Tabulated are calculated lattice parameter a and density of states near the Fermi level (PBEsol, VASP 6.6.1) for 12 crystals of space group C222 that contain nickel.

| crystal | a (Å) | DOS within 0.2 eV of the Fermi level (states/eV per atom) |
|---|---|---|
| CdNiPb8 | 6.808 | 0.53 |
| CdNiSn8 | 6.545 | 0.48 |
| NiAgSn8 | 6.408 | 0.40 |
| NiPdSn8 | 6.336 | 0.34 |
| NiCuSn8 | 6.285 | 0.39 |
| Hf2CoNi3Si4 | 5.230 | 0.55 |
| Fe5Ni3 | 4.928 | 0.91 |
| MnFe2Ni5 | 4.922 | 0.94 |
| Ta3Al4Ni2 | 4.864 | 0.81 |
| Al4Ni2W3 | 4.715 | 0.74 |
| Al4Ni2Mo3 | 4.685 | 0.81 |
| Ti3Al4Ni2 | 4.668 | 0.88 |

Density of states near the Fermi level and lattice parameter a tend to move in opposite directions across the table. Counter to this, the lattice parameter a of CdNiPb8 (6.808 Å) is larger than that of NiPdSn8 (6.336 Å), although CdNiPb8 has the higher density of states near the Fermi level (0.53 states/eV per atom against 0.34 states/eV per atom). The trend also fails for Fe5Ni3 versus Al4Ni2W3, where the higher density of states near the Fermi level of Fe5Ni3 (0.91 states/eV per atom vs. 0.74 states/eV per atom) is accompanied by a larger lattice parameter a (4.928 Å vs. 4.715 Å). Among these crystals, CdNiPb8 shows the largest lattice parameter a and Ti3Al4Ni2 the smallest, with 6.808 Å and 4.668 Å. The 4 crystals that contain tin have a mean lattice parameter a of 6.394 Å, against 5.103 Å for the rest.